Calculated mean nearest-neighbour distance and density of crystals that contain lead

Given below are mean nearest-neighbour distance and density of 10 crystals that contain lead, as calculated with PET-OMAD-S using UPET 0.3.1. The mean atomic mass is not a calculated result. It follows from the formula.

| crystal | structure | mean atomic mass (u) | mean nearest-neighbour distance (Å) | density (g/cm³) |
|---|---|---|---|---|
| BaTi2PbO6 | P4/mmm | 53.6 | 2.129 | 7.24 |
| SiPbC2 | R3m | 64.8 | 1.973 | 7.69 |
| ZrTiPb2O6 | P4/mmm | 64.9 | 2.138 | 8.19 |
| MgPbO2 | Amm2 | 65.9 | 2.152 | 7.71 |
| HfTaPb2O6 | P4/mmm | 87.0 | 2.188 | 10.68 |
| CdPbS2 | P-4m2 | 95.9 | 2.614 | 5.41 |
| PbSnS2 | P4/mmm | 97.5 | 2.910 | 6.56 |
| SiPb | zinc blende | 117.6 | 2.675 | 6.63 |
| Pb6TeSe2S3 | P4/mmm | 135.4 | 3.000 | 8.00 |
| AuSn2Pb2 | Ccc2 | 169.8 | 2.892 | 10.57 |

A larger mean nearest-neighbour distance mostly goes with a higher mean atomic mass here. Against this trend, the mean atomic mass of BaTi2PbO6 (53.6 u) is lower than that of SiPbC2 (64.8 u), even though the mean nearest-neighbour distance of BaTi2PbO6 (2.129 Å) is larger than that of SiPbC2 (1.973 Å).